Crystals of space group I4_1/amd: minimum direct gaps

The minimum direct gaps shown here for 6 crystals of space group I4_1/amd are calculated values. GPAW was used, with LDA as the method. The calculations were done on structures that had previously been relaxed with HSE06. Mean atomic masses are taken from the formulas and are not results of the calculations.

\begin{tabular}{lrr}
\hline
crystal & minimum direct gap (eV) & mean atomic mass (u) \\
\hline
TiO2 & 2.42 & 26.6 \\
ScVO4 & 2.58 & 26.6 \\
BiVO4 & 2.60 & 54.0 \\
LuVO4 & 2.92 & 48.3 \\
ZrO2 & 4.06 & 41.1 \\
SiO2 & 6.85 & 20.0 \\
\hline
\end{tabular}

For SiO2, a minimum direct gap of 6.85 eV is calculated, which is the largest in the table. The smallest minimum direct gap is that of TiO2, 2.42 eV. Between minimum direct gap and mean atomic mass, no clear connection can be made out for these crystals.